Here we have 7 crystals of space group R-3m that contain oxygen, and for each of them the volume per atom, band gap and formation energy as calculated with r2SCAN+D3(BJ). The calculations were run in VASP 6.6.1.

| crystal | volume per atom (Å³) | band gap (eV) | formation energy (eV/atom) |
|---|---|---|---|
| Bi2Sb2O3 | 20.74 | 0.00 | -0.6900 |
| LaAgO2 | 19.17 | 3.34 | -2.4258 |
| TlAgO2 | 16.13 | 0.00 | -0.5924 |
| GaAgO2 | 11.89 | 1.10 | -1.4722 |
| AlAgO2 | 10.87 | 1.90 | -2.2581 |
| ScHO2 | 10.00 | 4.52 | -2.8133 |
| CuO2 | 9.67 | 0.00 | -0.1224 |

The band gap and the formation energy tend to run against each other. Where the band gap is larger, the formation energy is mostly lower.